For 12 crystals of space group Cmmm, the mean nearest-neighbour distance and density were calculated with PBEsol using VASP, and the results are collected below. The mean atomic mass in the table is not a calculated result. It follows directly from the formula.

```
crystal     mean nearest-neighbour distance (Å)  density (g/cm³)  mean atomic mass (u)
CsScI4                                   2.9848              3.9                 114.2
Sn4SeS3                                  2.8771              5.5                  81.2
AlAu                                     2.6482             11.3                 112.0
ZrHf3S8                                  2.6092              6.3                  73.6
Al4NiRhRu2                               2.5315              7.6                  59.0
TaNb3Se8                                 2.5282              6.7                  91.0
Cr3Mo                                    2.4350              8.5                  63.0
TiSnS4                                   2.4236              3.9                  49.1
Co2NiRuSi8                               2.3117              5.3                  41.9
NbTeO                                    2.2942              7.2                  78.8
K2BiSbF12                                2.0412              3.8                  39.8
TiSO4                                    1.9178              4.0                  24.0
```

A larger mean nearest-neighbour distance tends to come with a higher mean atomic mass in this table. Al4NiRhRu2 and NbTeO go against this: Al4NiRhRu2 has a mean nearest-neighbour distance of 2.5315 Å and NbTeO one of 2.2942 Å, but the mean atomic mass is 59.0 u for Al4NiRhRu2 and 78.8 u for NbTeO, so that of Al4NiRhRu2 is lower. Of all the crystals listed, CsScI4 comes out with the largest mean nearest-neighbour distance (2.9848 Å), while TiSO4 has the smallest (1.9178 Å). Take AlAu and ZrHf3S8: their mean nearest-neighbour distance hardly differs (2.6482 Å versus 2.6092 Å), yet their mean atomic mass is 112.0 u and 73.6 u.